Density, shear modulus and volume per atom of crystals of three elements

Here are 8 crystals of three elements, with their density, shear modulus and volume per atom as calculated with PET-MAD-S 1.6 using UPET. Of all the numbers in the table, only the mean atomic mass is fixed by the formula instead of calculated.

```
crystal          density (g/cm³)  shear modulus (GPa)  volume per atom (Å³)  mean atomic mass (u)
ZrW2C3 (P-3m1)            12.302                  147                11.135                    82
HfZnN2 (R-3m)             10.270                   90                10.990                    68
Ga3As2N (P3m1)             5.493                   41                18.795                    62
YInF6 (P4/mmm)             3.448                   32                19.127                    40
Al6Sb5As (Cm)              4.126                   29                28.363                    70
ZnHg4S5 (I-4m2)            6.920                   17                24.669                   103
BeAuSb (P6_3mc)            8.869                   15                20.454                   109
LiAgCl2 (Pmmn)             3.973                   14                19.403                    46
```

ZrW2C3 tops the list for shear modulus with 147 GPa, while LiAgCl2 comes last with 14 GPa. Where the shear modulus is higher, the volume per atom is mostly smaller. Not every pair fits. With a shear modulus of 29 GPa, Al6Sb5As is ahead of LiAgCl2 at 14 GPa, but its volume per atom of 28.363 Å³ is larger than the 19.403 Å³ of LiAgCl2.